## Films that contain indium: surface energy and band gap

Using GPAW, the surface energy and band gap were calculated at the PBEsol level for 10 films that contain indium, and the values are summarised in the following table.

| crystal | crystal structure | film | surface energy (J/m²) | band gap (eV) |
|---|---|---|---|---|
| InSe(010) | Pnnm | 22.1 Å | 0.609 | 0.00 |
| YInN2(110) | P4/mmm | 4.8 Å | 0.913 | 0.00 |
| InAu2Sb(100) | Pmmn | 8.7 Å | 0.760 | 0.00 |
| In3AsP2(100) | I4/mmm | 3.9 Å | 0.569 | 0.00 |
| InCuSe2(11-20) | P3m1 | 6.1 Å | 0.336 | 0.63 |
| AlInCu(110) | Fmmm | 8.8 Å | 0.970 | 0.00 |
| Zr2InNi2(100) | P4/mbm | 7.1 Å | 2.142 | 0.00 |
| Ga3In2As5(100) | C2 | 4.6 Å | 0.916 | 0.00 |
| ZrHfIn2(010) | P2_1/m | 10.2 Å | 1.500 | 0.00 |
| AlInSbP(11-20) | P3m1 | 4.2 Å | 0.501 | 1.70 |

Zr2InNi2(100) shows the highest surface energy (2.142 J/m²) and InCuSe2(11-20) the lowest (0.336 J/m²). Crystals with a higher surface energy generally have a smaller band gap. The comparison of AlInSbP(11-20) with InCuSe2(11-20) runs counter to this trend. Although AlInSbP(11-20) has the higher surface energy of the two (0.501 J/m² against 0.336 J/m²), its band gap is larger (1.70 eV against 0.63 eV).